Density of states near the Fermi level and substitution energy of arsenic-doped crystals that contain silicon

The table below lists the density of states near the Fermi level and substitution energy of 12 arsenic-doped crystals that contain silicon, all calculated with r2SCAN in VASP.

```
crystal     crystal structure                      defect  DOS within 0.4 eV of the Fermi level (states/eV per atom)  substitution energy (eV)
ZrPt3Si4                   Pm  As-doped, cell of 32 atoms                                                       0.43                      0.15
Ta2Si                  I4/mcm  As-doped, cell of 24 atoms                                                       0.55                      0.92
Pd2Si                   P-62m  As-doped, cell of 27 atoms                                                       0.19                      0.60
WSiGe                    C2/m  As-doped, cell of 36 atoms                                                       0.17                      0.40
LaCu2Si2               I4/mmm  As-doped, cell of 25 atoms                                                       0.23                     −0.57
ZrTiPd2Si4                 Pm  As-doped, cell of 32 atoms                                                       0.34                     −0.21
Si2GeC                   P3m1  As-doped, cell of 32 atoms                                                       0.11                     −0.43
Y2AlSi2                  Immm  As-doped, cell of 35 atoms                                                       0.37                     −0.86
CoNi3Si8               I4/mmm  As-doped, cell of 24 atoms                                                       0.20                      1.21
Ni2MoSi3                  R3m  As-doped, cell of 24 atoms                                                       0.44                      0.74
Hf3Si2                 P4/mbm  As-doped, cell of 30 atoms                                                       0.60                     −0.41
HfTi3Si8                 Amm2  As-doped, cell of 36 atoms                                                       0.30                      0.59
```

Of all entries, As-doped Y2AlSi2 has the lowest substitution energy at −0.86 eV, whereas As-doped CoNi3Si8 reaches 1.21 eV, the highest substitution energy listed. For these entries, knowing the substitution energy does not allow the density of states near the Fermi level to be judged in any clear way. Defect energies are for neutral defects, with atoms exchanged with the pure elements.